The table below lists the density and mean nearest-neighbour distance of 16 crystals of space group P3m1, all calculated with PBEsol in Quantum ESPRESSO.

```
crystal        density (g/cm³)  mean nearest-neighbour distance (Å)
CsKSn2P2                  4.26                               2.8540
Al2GaBi3                  6.50                               2.7456
Cd3SeS2                   5.13                               2.5448
MgHg5S6                   6.76                               2.5226
Mg3Zn2CdSe6               4.34                               2.5103
Mg8Hg4TeSe4S7             4.54                               2.5091
AlInAs2                   4.76                               2.5033
Co2NiRh                  10.15                               2.4566
GeSn4C                    5.96                               2.4177
Ga3InAsP3                 4.64                               2.3935
VWMoC                    11.13                               2.3167
ZrHfN2                   10.67                               2.2449
ZrHf2MoN4                10.94                               2.2357
Ga2PN                     4.93                               2.0651
AlGa5As2N4                5.52                               2.0216
MgCoO2                    4.21                               1.9449
```

Looking at mean nearest-neighbour distance alone, CsKSn2P2 leads with 2.8540 Å, and MgCoO2 trails with 1.9449 Å. Knowing the mean nearest-neighbour distance of a crystal here says little about its density.